Crystals of space group R3m and their density, mean nearest-neighbour distance and density of states near the Fermi level

We calculated the density, mean nearest-neighbour distance and density of states near the Fermi level of 12 crystals of space group R3m with r2SCAN+rVV10 in VASP. The results are collected in the table below.

| crystal | density (g/cm³) | mean nearest-neighbour distance (Å) | DOS within 0.2 eV of the Fermi level (states/eV per atom) |
|---|---|---|---|
| GePbC2 | 8.257 | 2.05 | 0.338 |
| GaAuIN | 8.017 | 2.50 | 0.299 |
| NbTe2 | 7.094 | 2.80 | 0.940 |
| Zr3N2 | 6.907 | 2.27 | 0.688 |
| GeSn4C3 | 6.471 | 2.24 | 0.141 |
| ZrCrCN | 6.464 | 2.18 | 0.248 |
| BSbN2 | 6.334 | 1.73 | 0.211 |
| TiTe2 | 6.015 | 2.79 | 0.540 |
| In2B3As4N | 5.913 | 2.15 | 0.183 |
| Si4Ge2PbC3 | 5.493 | 2.09 | 0.141 |
| Si4Ge2SnC3 | 4.617 | 2.08 | 0.173 |
| AlBAsN | 4.127 | 1.88 | 0.141 |

Crystals with a higher density mostly have a higher density of states near the Fermi level as well. This is a tendency, not a strict rule. GeSn4C3 and TiTe2 do not follow this tendency. GeSn4C3 has the higher density (6.471 g/cm³ against 6.015 g/cm³), but its density of states near the Fermi level is lower (0.141 states/eV per atom against 0.540 states/eV per atom).

For the 5 crystals that contain carbon, the mean density of states near the Fermi level is 0.208 states/eV per atom, compared with 0.429 states/eV per atom for the others. Although TiTe2 and In2B3As4N are almost equal in density (6.015 g/cm³, 5.913 g/cm³), they differ clearly in density of states near the Fermi level (0.540 states/eV per atom, 0.183 states/eV per atom).